7 aluminium-doped crystals with their change in volume per atom and distance to the site's neighbours, calculated with r2SCAN+rVV10 in the unnamed code.

| crystal | crystal structure | defect | change in volume (%) | mean distance to neighbours (Å) |
|---|---|---|---|---|
| Hf2SnSe3S3 | P3m1 | Al-doped, cell of 36 atoms | -2.985 | 2.476 |
| Pb3TeSeS | P3m1 | Al-doped, cell of 24 atoms | -1.504 | 2.822 |
| Si9Sn | R3m | Al-doped, cell of 40 atoms | -1.065 | 2.413 |
| Hg5Te2Se2S | Cm | Al-doped, cell of 30 atoms | -0.907 | 2.498 |
| PtN2 | Pa-3 | Al-doped, cell of 48 atoms | -0.284 | 2.040 |
| Pb2Bi2Te5 | P-3m1 | Al-doped, cell of 36 atoms | -0.135 | 2.585 |
| PtSi | Pnma | Al-doped, cell of 32 atoms | 0.257 | 2.656 |

Distance to the site's neighbours and change in volume per atom show no clear relation in this table. For the 3 crystals that contain sulfur, the mean change in volume per atom is -1.799 %, compared with -0.307 % for the rest. Of all entries, Al-doped PtSi has the largest change in volume per atom and Al-doped Hf2SnSe3S3 the smallest change in volume per atom, with 0.257 % and -2.985 %.